We calculate the formation energy, bulk modulus and mean nearest-neighbour distance of 14 crystals that contain oxygen with SevenNet-l3i5, using SevenNet, and collect the values in the table below.

```
crystal,structure,formation energy (eV/atom),bulk modulus (GPa),mean nearest-neighbour distance (Å)
ZrHf3O8,P1,-3.50,190.9,2.087
LaLuNb2O8,C2,-3.09,121.4,1.983
TiAl3O6,R3,-2.91,222.7,1.896
Hf2SiGeO8,Cmmm,-2.72,223.5,1.884
Sc3Zn2GaO8,Cm,-2.59,153.1,1.999
MgBe3O4,P3m1,-2.57,171.0,1.659
Ta2ZnO6,P4_2/mnm,-2.52,183.3,2.009
Li2TaNbO6,P4/m,-2.50,143.2,2.072
Sr2Ti2P2OF2,I4/mmm,-2.40,76.2,2.378
Zn6Al3GaO12,Pm,-1.95,164.4,1.952
Li8GeO6,R-3,-1.86,94.5,1.936
YCd4AsO4,P4/mmm,-1.26,81.2,2.345
MgZn2Cd2HgO6,Cm,-1.25,101.9,2.076
GaInAg2O4,P2/c,-1.13,118.2,2.079
```

The highest formation energy belongs to GaInAg2O4 (−1.13 eV/atom), the lowest to ZrHf3O8 (−3.50 eV/atom). Crystals with a higher bulk modulus mostly have a lower formation energy. The tendency does not hold between Ta2ZnO6 and LaLuNb2O8: the bulk modulus is 183.3 GPa for Ta2ZnO6 and 121.4 GPa for LaLuNb2O8, but the formation energy is −2.52 eV/atom for Ta2ZnO6 and −3.09 eV/atom for LaLuNb2O8, so Ta2ZnO6 has the higher formation energy. Another exception involves GaInAg2O4 and Sr2Ti2P2OF2. The bulk modulus of GaInAg2O4 is higher than that of Sr2Ti2P2OF2, at 118.2 GPa versus 76.2 GPa, but its formation energy of −1.13 eV/atom is higher than the −2.40 eV/atom of Sr2Ti2P2OF2.